**Volume per atom, density and shear modulus of crystals that contain magnesium**

This page lists the volume per atom, density and shear modulus of 13 crystals that contain magnesium. I calculated all values with PET-OMat-S in UPET.

| crystal | volume per atom (Å³) | density (g/cm³) | shear modulus (GPa) |
|---|---|---|---|
| MgMn2Se3 (Cmcm) | 20.54 | 5.000 | 25.31 |
| MgHgTeSe (Pmm2) | 32.09 | 5.581 | 13.68 |
| MgFeSe2 (Cm) | 25.07 | 3.942 | 14.21 |
| MgCdHg3Te5 (Imm2) | 36.33 | 6.292 | 13.48 |
| MgMn6Ga3As3 (P-6m2) | 14.34 | 7.016 | 72.66 |
| MgCoO2 (Pmc2_1) | 12.27 | 3.900 | 36.67 |
| La3Mg3GaTl2 (P-6) | 27.78 | 6.429 | 28.65 |
| MgHf11Si8 (P4/m) | 18.04 | 10.183 | 91.79 |
| Mg6SnAs (Amm2) | 22.51 | 3.131 | 11.35 |
| CaMgSc4Se8 (F-43m) | 26.60 | 3.905 | 14.20 |
| CaMg2CdI2N2 (Cmm2) | 25.42 | 3.943 | 12.61 |
| MgSc4NiO8 (F-43m) | 12.24 | 3.786 | 64.20 |
| MgCdWGeO6 (R3) | 12.96 | 6.267 | 43.08 |

Crystals with a higher shear modulus mostly have a smaller volume per atom, though not in every case. La3Mg3GaTl2 does not fit the trend. Compared with Mg6SnAs, its shear modulus is higher (28.65 GPa against 11.35 GPa), while its volume per atom is larger (27.78 Å³ against 22.51 Å³). I also found MgHf11Si8 and MgCoO2 going against it. With 91.79 GPa against 36.67 GPa, MgHf11Si8 has a higher shear modulus than MgCoO2, while its volume per atom of 18.04 Å³ is larger than that of MgCoO2, which is 12.27 Å³. Averaged over the 4 crystals that contain selenium, the shear modulus is 16.85 GPa, against 41.61 GPa for the rest. Shear modulus ranges from 11.35 GPa for Mg6SnAs up to 91.79 GPa for MgHf11Si8. These calculations say nothing about whether every crystal listed here can actually be made, and some are known only on paper.